Results for crystals of space group C2 that contain sulfur: lattice parameter c, density and Young's modulus

Entries: 6 crystals of space group C2 that contain sulfur. Columns: lattice parameter c, density and Young's modulus, as calculated with PET-OMAD-S+D3(BJ) in UPET 0.3.1.

```
crystal      c (Å)  density (g/cm³)  Young's modulus (GPa)
Si2GeS6     6.7460             2.91                   41.9
In2Cu2SeS3  5.4829             5.29                   57.7
Zn6Te2Se3S  8.0221             5.57                   70.4
Zn6TeSe3S2  7.8569             5.31                   75.1
Al2Cu2SeS3  5.2728             4.05                   82.0
Ga2Cu2SeS3  5.3068             4.97                   85.2
```

Crystals with a larger lattice parameter c mostly have a higher density. Si2GeS6 and Ga2Cu2SeS3 run against this: Si2GeS6 has the larger lattice parameter c (6.7460 Å against 5.3068 Å), yet its density is lower, 2.91 g/cm³ against 4.97 g/cm³. Replacing one element by the next one down its group raises the density at every step: Al2Cu2SeS3 4.05 g/cm³, Ga2Cu2SeS3 4.97 g/cm³, In2Cu2SeS3 5.29 g/cm³. The density ranges from 2.91 g/cm³ for Si2GeS6 to 5.57 g/cm³ for Zn6Te2Se3S.